## Data for crystals of space group P2/m: bulk modulus and Young's modulus

For each of 18 crystals of space group P2/m, the table gives the bulk modulus and Young's modulus as calculated with PET-OMat-S in UPET.

```
crystal	bulk modulus (GPa)	Young's modulus (GPa)
CrNiB8	248.32	410.59
CrCoB8	251.04	410.31
Sc7AlN8	196.91	350.80
TaMo7	242.53	273.12
ScAl2In3N6	182.00	264.42
NbVC	204.99	245.77
Ir3WO8	253.94	244.86
Mn3Co2Ni4Pt3	188.08	218.10
TaNb2P3	163.16	174.75
TiAl4Mo	118.73	163.11
CrMoTe2C2	126.36	150.31
Ti2TaNbW4	206.10	146.51
Ge3C	69.17	110.97
CoPtRu2Si8	157.86	104.48
Ag2Au2Pt	132.64	89.73
Al8Cd2NiPt	79.67	76.11
CoNiCuAgSn4	85.09	68.04
PdSnTe2S2	30.19	40.91
```

The table shows a broad positive relation between bulk modulus and Young's modulus: a higher bulk modulus usually accompanies a higher Young's modulus. The trend does not hold for Ir3WO8 relative to Sc7AlN8: bulk modulus 253.94 GPa against 196.91 GPa, Young's modulus 244.86 GPa against 350.80 GPa. The crystal with the higher bulk modulus thus has the lower Young's modulus.